### Computed mean nearest-neighbour distance, density and formation energy for a set of crystals of space group Cm

I calculated the mean nearest-neighbour distance, density and formation energy of 13 crystals of space group Cm with PBEsol, using GPAW, and the values are collected below.

| crystal | mean nearest-neighbour distance (Å) | density (g/cm³) | formation energy (eV/atom) |
|---|---|---|---|
| Si4Ge5Sn3C4 | 2.12 | 5.556 | 0.200 |
| AlGa | 2.84 | 4.738 | 0.017 |
| VMo2Si5Ge | 2.56 | 6.302 | -0.503 |
| Rb2Cu2Br3Cl3 | 2.58 | 4.160 | -1.074 |
| Si2Ge3Pb | 2.44 | 5.492 | 0.173 |
| SiPb2C | 2.23 | 8.843 | 0.503 |
| Hf4Te3S5 | 2.61 | 6.999 | -1.281 |
| Sr3CdSiGe4 | 2.77 | 5.250 | -0.445 |
| Si10GeSn | 2.38 | 3.061 | 0.052 |
| In7As2P3N2 | 2.39 | 5.629 | -0.058 |
| Ga3InSbAs3 | 2.50 | 5.446 | -0.209 |
| Si5Sn3 | 2.44 | 4.135 | 0.112 |
| Zn3HgSe4 | 2.47 | 6.196 | -0.536 |

The largest mean nearest-neighbour distance I found is that of AlGa (2.84 Å). The smallest mean nearest-neighbour distance is that of Si4Ge5Sn3C4 (2.12 Å). As a tendency, the crystals whose mean nearest-neighbour distance is larger have a lower formation energy. One exception is AlGa: its mean nearest-neighbour distance is larger than that of Zn3HgSe4 (2.84 Å against 2.47 Å), yet its formation energy is higher (0.017 eV/atom against -0.536 eV/atom).